### Elastic constant C12 and effective electron mass of crystals that contain fluorine from calculation

We calculated the elastic constant C12 and effective electron mass of 13 crystals that contain fluorine using PBE as implemented in the unnamed plane-wave code, and the results are collected in the following table.

| crystal | structure | C12 (GPa) | electron mass (mₑ) |
|---|---|---|---|
| Rb2ClF | P4/mbm | 5 | 0.445 |
| CsGaF4 | I-4m2 | 12 | 0.622 |
| Cs2TlMoF6 | Fm-3m | 17 | 0.599 |
| KGaF4 | I-4m2 | 19 | 0.672 |
| BaClF | P4/nmm | 23 | 0.583 |
| Li2SnF6 | P-31m | 28 | 0.801 |
| Na4LiF5 | I4/mmm | 29 | 0.629 |
| CaCdPF | P4/nmm | 29 | 0.214 |
| AgHF2 | R-3m | 31 | 0.578 |
| La2AsClF2 | P4mm | 38 | 0.247 |
| Hg2SnF6 | P-31m | 58 | 0.389 |
| SrCa2F6 | I4/mmm | 61 | 0.560 |
| Ca3PbF8 | P4/mmm | 63 | 1.391 |

In this set of crystals, knowing the elastic constant C12 gives little indication of the effective electron mass.

Calculations of this kind do not show whether all of these crystals can be made, and some of them exist only on paper.